Computed outward shift of the neighbours, defect formation energy and maximum shift of a host atom for point defects in crystals that contain sulfur

The table reports outward shift of the neighbours, defect formation energy and maximum shift of a host atom for 9 point defects in crystals that contain sulfur. These values were not measured but calculated, with PET-MAD-S 1.6 in UPET 0.3.1.

| crystal | crystal structure | defect | mean outward shift of neighbours (Å) | defect formation energy (eV) | max. shift of a host atom (Å) |
|---|---|---|---|---|---|
| PbSnS2 | R-3m | Sn vacancy, cell of 27 atoms | 0.167 | 0.55 | 0.2 |
| Mo6SnS8 | R-3 | Sn-on-Mo antisite, cell of 30 atoms | 0.127 | 2.94 | 0.5 |
| AlCuSeS | Cm | Se-on-S antisite, −2.25% biaxial strain in the (11-20) plane, cell of 36 atoms | 0.110 | 0.55 | 0.1 |
| Zn6SeS5 | Cm | Se-on-S antisite (site 2 of 5), cell of 24 atoms | 0.069 | 0.35 | 0.1 |
| NbS2 | – | Nb vacancy, sheet, cell of 35 atoms | 0.028 | 4.26 | 0.3 |
| TaMoS4 | – | Ta-on-Mo antisite, sheet, cell of 36 atoms | 0.028 | −0.60 | 0.0 |
| SiS2 | I-42d | Si-on-S antisite, cell of 24 atoms | 0.026 | 2.69 | 0.2 |
| PdS | P4_2/m | Pd vacancy (site 2 of 3), cell of 31 atoms | 0.025 | 2.40 | 0.1 |
| Cd2SeS | P-4m2 | Se vacancy, cell of 31 atoms | −0.376 | 3.05 | 0.7 |

A broad positive relation between maximum shift of a host atom and defect formation energy is seen: the crystals with a larger maximum shift of a host atom mostly show a higher defect formation energy. The tendency does not hold for the Sn vacancy in PbSnS2 and the Pd vacancy in PdS. With a maximum shift of a host atom of 0.2 Å, the Sn vacancy in PbSnS2 exceeds the Pd vacancy in PdS (0.1 Å), but its defect formation energy, 0.55 eV, is lower than that of the Pd vacancy in PdS, 2.40 eV. The defects are treated as neutral, and their energies refer to atoms exchanged with the pure elements.